**Crystals that contain iron: volume per atom, net spin moment per atom and density**

The table below gives calculated values of the volume per atom, net spin moment per atom and density for 18 crystals that contain iron. All calculations used r2SCAN as implemented in VASP.

```
crystal	structure	volume per atom (Å³)	net moment per atom (μB)	density (g/cm³)
Fe3CoNi5Pt3	Pmm2	12.287	1.4	12.4
MnFe2Pt	P-6m2	13.729	2.5	10.9
FeNi2Pd	P4/mmm	12.108	1.3	9.6
FeNi6Pd	P4/mmm	11.299	0.9	9.4
FeNi2	P-6m2	10.939	1.4	8.8
GaFe3	Cu3Au type	12.062	1.8	8.2
Fe7Co	Im-3m	11.557	2.5	8.1
Fe2Ni	cubic Laves	11.991	2.0	7.9
Mn4Fe8CoNi3	I4mm	12.018	2.5	7.8
TiGa5Fe2	I4/mmm	14.135	0.6	7.5
AlFe6SnC2	Fm-3m	11.384	1.1	7.4
LaFeO3	R3m	12.047	0.0	6.7
NbFeO4	P2/c	10.887	0.8	5.4
Fe2PO5	I4_1/amd	11.131	0.0	4.2
VFeO4	Cmcm	11.852	0.8	4.0
MgZnFe2F10	C2	12.269	0.7	3.8
RbFeCl3	P6_3/mmc	25.658	0.8	3.2
FePO4	P6_422	15.930	0.8	2.6
```

Across the table, net spin moment per atom and density broadly rise together. One departure from this trend involves Mn4Fe8CoNi3 and FeNi2Pd: although the net spin moment per atom of Mn4Fe8CoNi3 is larger (2.5 μB versus 1.3 μB), its density, 7.8 g/cm³, is lower than that of FeNi2Pd, 9.6 g/cm³. In RbFeCl3 and LaFeO3 we find one more exception: RbFeCl3 has the larger net spin moment per atom (0.8 μB vs. 0.0 μB), while its density is lower (3.2 g/cm³ vs. 6.7 g/cm³). Of the crystals in the table, 3 contain cobalt. Their mean net spin moment per atom is 2.1 μB, whereas that of the others is 1.0 μB.

Not all of these crystals are necessarily accessible, since calculations of this kind do not address whether they can be made, and some exist only on paper.